The following 11 point defects in crystals that contain bismuth were calculated with PBE in Quantum ESPRESSO 7.5. The table gives their defect formation energy and gap between filled and empty levels.

| crystal | crystal structure | defect | defect formation energy (eV) | gap between filled and empty levels (eV) |
|---|---|---|---|---|
| FeBiSO2 | P4mm | Fe-on-Bi antisite, cell of 30 atoms | 1.295 | 0.32 |
| BiSbTe3 | – | Bi-on-Sb antisite, sheet, cell of 20 atoms | -0.270 | 0.83 |
| TlBiS2 | R-3m | Bi vacancy, +1.5% biaxial strain in the (0001) plane, cell of 27 atoms | 3.360 | 0.00 |
| GaIn2BiO6 | R3 | Bi-on-In antisite (site 1 of 2), cell of 30 atoms | 1.235 | 1.85 |
| CuBiSeO | P4/nmm | Bi vacancy, cell of 31 atoms | 0.958 | 0.00 |
| BiSbO4 | C2/c | Bi-on-Sb antisite, cell of 36 atoms | 2.255 | 1.73 |
| LuBi2ClO4 | P4/mmm | Bi interstitial, cell of 33 atoms | 4.933 | 0.00 |
| Li2NbBiO6 | R3 | Bi-on-Nb antisite, cell of 40 atoms | 6.563 | 1.52 |
| GaInBiAs | R3m | As-on-Bi antisite, cell of 28 atoms | -0.546 | 0.00 |
| AlInBiSb | R3m | In-on-Sb antisite, cell of 28 atoms | 1.541 | 0.00 |
| TlBiF4 | P2_1 | Tl-on-Bi antisite, cell of 24 atoms | 2.481 | 2.15 |

The defect formation energy and the gap between filled and empty levels show no clear relation in this table.

Defect energies are given for neutral defects, with atoms exchanged with the pure elements.